# Results for crystals that contain tellurium: Fermi velocities

The table below lists the Fermi velocities of 7 crystals that contain tellurium, as calculated with vdW-DF-cx in SIESTA 5.4.2. The crystal structures used here had previously been relaxed with rev-vdW-DF2. The mean atomic mass listed in the table is obtained from the formula and not from the calculations.

| crystal | structure | mean Fermi velocity (×10⁵ m/s) | mean atomic mass (u) |
|---|---|---|---|
| CrTeSe | P3m1 | 4.5 | 86.19 |
| BePbTeS | R3m | 11.5 | 93.97 |
| CrPtTeS | R3m | 3.9 | 101.68 |
| MnPtTeS | R3m | 4.1 | 102.42 |
| NiPtTeS | R3m | 4.6 | 103.36 |
| CoPtTeS | R3m | 3.5 | 103.42 |
| PdPtTeS | R3m | 5.6 | 115.29 |

The Fermi velocity ranges from 3.5 ×10⁵ m/s for CoPtTeS to 11.5 ×10⁵ m/s for BePbTeS. From these data, no systematic connection between Fermi velocity and mean atomic mass can be identified.